We calculated the defect formation energy and maximum shift of a host atom of 11 point defects in crystals that contain chlorine with SevenNet-l3i5 in SevenNet. The results are collected in the table below.

| crystal | crystal structure | defect | defect formation energy (eV) | max. shift of a host atom (Å) |
|---|---|---|---|---|
| BaClF | P4/nmm | Ba vacancy, cell of 23 atoms | 9.986 | 0.280 |
| CaClF | – | Ca vacancy (next to 6 Cl), sheet, cell of 35 atoms | 7.684 | 0.149 |
| AlCl3 | R-3c | Al interstitial, cell of 33 atoms | 7.488 | 1.143 |
| CsMgCl3 | P6_3/mmc | Mg vacancy, cell of 29 atoms | 6.427 | 0.342 |
| Li6BrCl5 | P2/m | Li vacancy (site 4 of 4), cell of 23 atoms | 3.912 | 0.192 |
| Li5BrCl4 | Immm | Li vacancy (site 3 of 3), cell of 29 atoms | 3.662 | 0.221 |
| KNaCl2 | R-3m | Na vacancy, cell of 27 atoms | 3.621 | 0.272 |
| LiCl | Immm | Li interstitial, +1.6% biaxial strain in the (110) plane, cell of 33 atoms | 3.562 | 0.408 |
| K2NaCl3 | P-3m1 | K interstitial, −1.2% biaxial strain in the (0001) plane, cell of 25 atoms | -0.564 | 2.671 |
| CsCl | CsCl type | F interstitial, cell of 33 atoms | -1.144 | 0.791 |
| LaBi2ClO4 | P4/mmm | La-on-Bi antisite, cell of 32 atoms | -5.590 | 0.180 |

In this table, the defect formation energy and the maximum shift of a host atom show no clear relation. Of all crystals in the table, the Ba vacancy in BaClF has the highest defect formation energy and the La-on-Bi antisite in LaBi2ClO4 the lowest.

All defects here carry no charge. Their energies refer to atoms exchanged with the pure elements.